### Crystals of space group Cm: calculated effective hole mass and band gap

Below we give the effective hole mass and band gap for 8 crystals of space group Cm, as calculated with r2SCAN in VASP. All calculations use structures that we first relax with PBE.

```
crystal	hole mass (mₑ)	band gap (eV)
In2GeSnO7	2.1	2.091
GePb4Te2Se3	0.2	0.670
Si10GeC	0.2	0.528
Sc2AlGaN4	0.4	1.450
Mg3ZnSe4	0.5	2.595
HfSi2SnO8	4.2	3.367
Al12Sb3As8P	0.3	1.578
LuTa2BiSe8	1.0	0.713
```

A larger effective hole mass mostly goes with a larger band gap in this set. LuTa2BiSe8 and Al12Sb3As8P illustrate a departure: the effective hole mass is 1.0 mₑ for LuTa2BiSe8 and 0.3 mₑ for Al12Sb3As8P, but the band gap of LuTa2BiSe8 (0.713 eV) is smaller than that of Al12Sb3As8P (1.578 eV). With 3.367 eV, HfSi2SnO8 reaches the largest band gap of the set. Si10GeC marks the other end with 0.528 eV.